# Table of maximum atomic spin moment and gap between filled and empty levels for point defects in crystals that contain beryllium

The table below lists the maximum atomic spin moment and gap between filled and empty levels of 6 point defects in crystals that contain beryllium, all calculated with HSE06@PBE in GPAW. The geometries used here were relaxed with PBEsol first.

```
crystal     crystal structure                                      defect  max. spin moment of an atom (μB)  gap between filled and empty levels (eV)
Be4TeO7                 F-43m                Te vacancy, cell of 47 atoms                             0.501                                       2.3
BeO                  P4_2/mnm                                     6.25% N                             0.255                                       2.7
CsBe2BO3F2                R32                 F vacancy, cell of 35 atoms                             0.063                                       1.4
KBe2BO3F2                 R32                  As-doped, cell of 36 atoms                             0.302                                       2.0
Zn3BeO4                 I-42m  Zn vacancy (site 1 of 2), cell of 31 atoms                             0.264                                       1.6
BeF2                   P6_222                  Au-doped, cell of 27 atoms                             0.633                                       2.9
```

The largest gap between filled and empty levels belongs to Au-doped BeF2 (2.9 eV), the smallest to the F vacancy in CsBe2BO3F2 (1.4 eV). As a rule, though with exceptions, the gap between filled and empty levels is larger where the maximum atomic spin moment is larger. Compare As-doped KBe2BO3F2 and BeO with 6.25% N: As-doped KBe2BO3F2 has a maximum atomic spin moment of 0.302 μB and BeO with 6.25% N one of 0.255 μB, so As-doped KBe2BO3F2 has the larger maximum atomic spin moment. Its gap between filled and empty levels is smaller, though: 2.0 eV for As-doped KBe2BO3F2, 2.7 eV for BeO with 6.25% N.